# Density of states near the Fermi level and Fermi velocity for a set of crystals of two elements

Values: density of states near the Fermi level and Fermi velocity of 15 crystals of two elements, obtained from PBEsol calculations run in CP2K 2026.2. The geometries come from an earlier relaxation with PBE. Unlike the other columns, the mean atomic mass is fixed by the formula.

```
crystal   structure  DOS within 0.2 eV of the Fermi level (states/eV per atom)  mean Fermi velocity (×10⁵ m/s)  mean atomic mass (u)
ZrGa3        I4/mmm                                                       0.28                             7.3                  75.1
LiAg           R-3m                                                       0.33                            10.2                  57.4
NbN       rock salt                                                       0.49                             8.5                  53.5
NiPd        WC type                                                       2.00                             2.0                  82.6
IrRu         P4/mmm                                                       0.92                             6.8                 146.6
Ti3Mn          Cmmm                                                       1.46                             2.3                  49.6
Hf3Mn        P4/mmm                                                       1.25                             2.9                 147.6
NiSi2      fluorite                                                       0.30                             6.9                  38.3
TaW            Cmmm                                                       0.76                             6.3                 182.4
HfAl        WC type                                                       1.07                             3.8                 102.7
TiN       rock salt                                                       0.42                             7.2                  30.9
RuRe          P-3m1                                                       0.78                             5.5                 143.6
Ti3Ag    Cu3Au type                                                       1.84                             1.6                  62.9
VW             Cmmm                                                       0.90                             5.0                 117.4
LaY       NiAs type                                                       1.40                             2.8                 113.9
```

Crystals with a higher density of states near the Fermi level mostly have a lower Fermi velocity. NbN goes against this: its density of states near the Fermi level is higher than that of NiSi2 (0.49 states/eV per atom against 0.30 states/eV per atom), yet its Fermi velocity is higher (8.5 ×10⁵ m/s against 6.9 ×10⁵ m/s). The density of states near the Fermi level is highest for NiPd, at 2.00 states/eV per atom, and lowest for ZrGa3, at 0.28 states/eV per atom.